**Densities of states near the Fermi level across crystals of two elements**

The table below lists the densities of states near the Fermi level of 11 crystals of two elements, calculated with vdW-DF-C09 in SIESTA. The crystal structures were relaxed with PBEsol before these calculations. The mean atomic mass in the table is not a calculated result. It follows directly from the formula.

```
crystal,DOS within 0.2 eV of the Fermi level (states/eV per atom),mean atomic mass (u)
W5Mo2 (C2/m),0.5,159
WP (Pnma),0.4,107
ReP2 (P6_3/mmc),0.4,83
Co7W (P4/mmm),1.0,75
LaNi5 (P6/mmm),1.2,72
ReC2 (P6_3/mmc),0.4,70
ScNi2 (cubic Laves),0.7,54
MoP2 (C2/m),0.2,53
RuO2 (rutile),0.5,44
ScAl2 (cubic Laves),0.6,33
FeB4 (Pnnm),0.3,20
```

The mean atomic mass and the density of states near the Fermi level vary largely independently of each other across the table.